**Density and volume per atom of crystals that contain zirconium**

Calculated values of density and volume per atom for 9 crystals that contain zirconium are collected in the table. The calculations used PBE in VASP. The column of mean atomic mass follows from the formula alone.

```
crystal  structure  mean atomic mass (u)  density (g/cm³)  volume per atom (Å³)
Li2ZrO2      P-3m1                    27             4.71                  9.67
ZrF3          Cmmm                    37             6.04                 10.18
Ca2ZrN2     I4/mmm                    40             3.32                 19.95
Zr3AlN4      Pm-3m                    45             6.37                 11.63
Zr2SiC2     P6/mmm                    47             4.68                 16.66
ZrIn2F6     P4/mmm                    48             4.28                 18.76
Zr3S2         Immm                    68             6.04                 18.58
Zr3H        P6/mmm                    69             5.54                 20.60
Zr4Cl         R-3m                    80             4.64                 28.64
```

Zr4Cl shows the largest volume per atom here (28.64 Å³), Li2ZrO2 the smallest (9.67 Å³). On the whole, the crystals with a higher mean atomic mass are also those with a larger volume per atom, with some exceptions. Zr2SiC2 runs against this: its mean atomic mass is higher than that of Ca2ZrN2 (47 u against 40 u), yet its volume per atom, 16.66 Å³, is smaller than the 19.95 Å³ of Ca2ZrN2.